## Data brief: densities of states near the Fermi level of crystals of two elements

Below are densities of states near the Fermi level of 20 crystals of two elements. None of the values is measured. They were computed in the unnamed code with r2SCAN. Unlike the other columns, the mean atomic mass is taken from the formula.

```
crystal             DOS within 0.2 eV of the Fermi level (states/eV per atom)  mean atomic mass (u)
VSb2 (I4/mcm)                                                            0.71                 98.15
NiW (CsCl type)                                                          1.28                121.27
Ca3In (Fm-3m)                                                            0.66                 58.76
Au7Pd (Fm-3m)                                                            0.27                185.65
Re3N (P-6m2)                                                             0.43                143.16
Al7Ag (Cmmm)                                                             0.31                 37.09
Cr3Ge (Pm-3n)                                                            0.71                 57.15
V3Au (Pm-3n)                                                             1.60                 87.45
BP (rock salt)                                                           0.35                 20.89
V3Ga (Pm-3n)                                                             1.71                 55.64
TaW7 (P-4m2)                                                             0.39                183.48
AlAg (P3m1)                                                              0.25                 67.43
W2N (rutile)                                                             0.56                127.23
Mo2O3 (R-3c)                                                             0.14                 47.98
CuAu3 (Cu3Au type)                                                       0.32                163.61
FeAs (zinc blende)                                                       0.71                 65.38
NbAl2 (I4/mmm)                                                           0.61                 48.96
TaAl2 (Cmmm)                                                             0.42                 78.30
TiN (P6_3/mmc)                                                           0.47                 30.94
TiAl2 (Cmmm)                                                             0.40                 33.94
```

For density of states near the Fermi level, V3Ga leads with 1.71 states/eV per atom. Mo2O3 comes last with 0.14 states/eV per atom. In this set, the density of states near the Fermi level does not follow the mean atomic mass in any clear way.